In this table you will find 15 crystals of space group R3m. I computed their Fermi velocities with LAK, running VASP 6.6.1. The crystal structures had been relaxed beforehand with a different method, r2SCAN. One column differs from the others: the mean atomic mass is given by the formula, not by the calculations. Calculations of this kind leave open whether each of these crystals can be made. A few exist only on paper.

| crystal | mean Fermi velocity (×10⁵ m/s) | mean atomic mass (u) |
|---|---|---|
| InBAsN | 9.9 | 54 |
| AuSbTeSe | 9.0 | 131 |
| TiWCN | 6.6 | 64 |
| TaNbSiC | 5.1 | 78 |
| TiTaSiC | 4.8 | 67 |
| TaWSiC | 4.5 | 101 |
| ZnCuSe2 | 4.4 | 72 |
| TaSiC2 | 3.8 | 58 |
| LiTiO2 | 3.8 | 22 |
| WSiC2 | 3.5 | 59 |
| ZrTiC | 3.3 | 50 |
| MoSiC2 | 3.2 | 37 |
| ZrMoSiC | 3.1 | 57 |
| TiCuO2 | 3.0 | 36 |
| TiRuCN | 2.8 | 44 |

Of the crystals in the table, InBAsN has the highest Fermi velocity (9.9 ×10⁵ m/s) and TiRuCN the lowest (2.8 ×10⁵ m/s). As a rough rule, the higher the mean atomic mass, the higher the Fermi velocity, with some exceptions.

Compare ZnCuSe2 and InBAsN. The mean atomic mass is 72 u for ZnCuSe2 and 54 u for InBAsN, the Fermi velocity 4.4 ×10⁵ m/s and 9.9 ×10⁵ m/s. Here the crystal with the higher mean atomic mass has the lower Fermi velocity, contrary to the trend. Of the crystals in the table, 3 contain nitrogen. Their mean Fermi velocity is 6.4 ×10⁵ m/s, against 4.3 ×10⁵ m/s for the remaining ones.